The table below lists the density, volume per atom and minimum direct gap of 12 crystals that contain carbon, which I calculated with r2SCAN+D4 in VASP. Mean atomic mass is fixed by the formula, so it is not a result of these calculations.

| crystal | structure | density (g/cm³) | mean atomic mass (u) | volume per atom (Å³) | minimum direct gap (eV) |
|---|---|---|---|---|---|
| CaCO3 | R-3c | 2.72 | 20 | 12.2 | 5.8 |
| CsCN | Amm2 | 3.49 | 53 | 25.2 | 5.7 |
| SiC | zinc blende | 3.25 | 20 | 10.3 | 5.1 |
| Al4CO4 | Cmc2_1 | 2.77 | 20 | 12.3 | 4.5 |
| SiC | wurtzite | 3.25 | 20 | 10.3 | 4.5 |
| NaCdCO3F | P-6m2 | 3.91 | 31 | 13.0 | 2.9 |
| H4C4NO | C2/c | 1.54 | 8 | 8.9 | 2.8 |
| KCdCO3F | P-6m2 | 3.94 | 33 | 13.9 | 2.7 |
| RbCdCO3F | P-6m2 | 4.52 | 40 | 14.5 | 2.4 |
| CsCdCO3F | P-6m2 | 4.92 | 46 | 15.7 | 2.1 |
| Mg2C | antifluorite | 2.55 | 20 | 13.1 | 2.0 |
| NaAuC2N2 | R-3 | 4.48 | 45 | 16.8 | 1.6 |

No crystal in the table exceeds CsCdCO3F in density (4.92 g/cm³), and none falls below H4C4NO (1.54 g/cm³). Sorting the table by density puts most crystals in a similar order by mean atomic mass, so a higher density usually means a higher mean atomic mass. One exception is RbCdCO3F: its density is higher than that of CsCN (4.52 g/cm³ against 3.49 g/cm³), yet its mean atomic mass is lower (40 u against 53 u). The atoms of CsCN are heavier than those of RbCdCO3F, yet CsCN is less dense. Each atom takes up more room (25.2 Å³ against 14.5 Å³), and that explains it.